Crystals that contain silver: formation energy and volume per atom

This covers 10 crystals that contain silver. The formation energy and volume per atom in the table were all obtained from PET-MAD-S 1.6 calculations in UPET.

```
crystal             formation energy (eV/atom)  volume per atom (Å³)
AgSb3 (Cu3Au type)                      0.3754                  25.1
K4AgAuAs2 (C2/m)                       -0.5753                  29.5
ZrAg (R-3m)                             0.1573                  20.4
Ag2Se (P2_12_12_1)                     -0.1315                  20.1
Ag2AuBi (F-43m)                         0.1078                  20.6
Li2Ag2TeSe (P4mm)                      -0.6660                  20.6
CuAgPdBi (F-43m)                        0.1181                  18.0
InCu2Ag (F-43m)                         0.0835                  15.4
Li7AgAuN3 (R3m)                        -0.3538                  11.6
InAg (CsCl type)                        0.0558                  20.6
```

As far as this table goes, the formation energy doesn't follow the volume per atom in any consistent way. At the top end for volume per atom is K4AgAuAs2 with 29.5 Å³. At the bottom is Li7AgAuN3 with 11.6 Å³. A similar volume per atom doesn't mean a similar formation energy here. ZrAg and Li2Ag2TeSe have 20.4 Å³ and 20.6 Å³, but 0.1573 eV/atom and -0.6660 eV/atom.